I calculated the defect formation energy, maximum shift of a host atom, outward shift of the neighbours and density of states near the Fermi level of 9 point defects in crystals that contain aluminium with r2SCAN in the unnamed plane-wave code, and the table below lists the results.

```
crystal    crystal structure                                                      defect  defect formation energy (eV)  max. shift of a host atom (Å)  mean outward shift of neighbours (Å)  DOS within 0.4 eV of the Fermi level (states/eV per atom)
AlGaAsN                 P3m1                                 N vacancy, cell of 35 atoms                         1.806                           0.80                                  −0.1                                                        0.2
Al3Pt2                 P-3m1                                Pt vacancy, cell of 44 atoms                         0.577                           0.10                                   0.0                                                        0.2
AlMoB                   Cmcm                          Al-on-B antisite, cell of 30 atoms                         2.736                           0.18                                   0.2                                                        0.2
AlGaBi2                 P3m1                                Al vacancy, cell of 35 atoms                         1.342                           0.37                                  −0.3                                                        0.2
Zn3Al2Pt3                 Pm  Zn vacancy (next to 3 Al, 6 Pt and 4 Zn), cell of 31 atoms                         0.913                           0.13                                   0.0                                                        0.3
Al7Ni                   C2/m                                Ni vacancy, cell of 31 atoms                         0.733                           0.12                                   0.0                                                        0.4
CaAl2Ni3              P6/mmm                                Ca vacancy, cell of 35 atoms                         2.365                           1.25                                   0.0                                                        0.5
AlGa5Ru6                Pmmm                 Ru vacancy (next to 8 Ga), cell of 23 atoms                         0.532                           0.04                                   0.0                                                        0.7
Th3Al2                P4/mbm                  Th vacancy (6-fold site), cell of 29 atoms                         2.794                           0.44                                  −0.4                                                        1.1
```

On the whole the maximum shift of a host atom goes up with the defect formation energy, with some exceptions. The Al-on-B antisite in AlMoB and the N vacancy in AlGaAsN do not fit the trend: defect formation energy 2.736 eV against 1.806 eV, yet maximum shift of a host atom 0.18 Å against 0.80 Å, so the maximum shift of a host atom of the Al-on-B antisite in AlMoB is smaller. I get the lowest defect formation energy for the Ru vacancy in AlGa5Ru6 (0.532 eV) and the highest defect formation energy for the Th vacancy in Th3Al2 (2.794 eV).

Defect energies are for neutral defects, with atoms exchanged with the pure elements.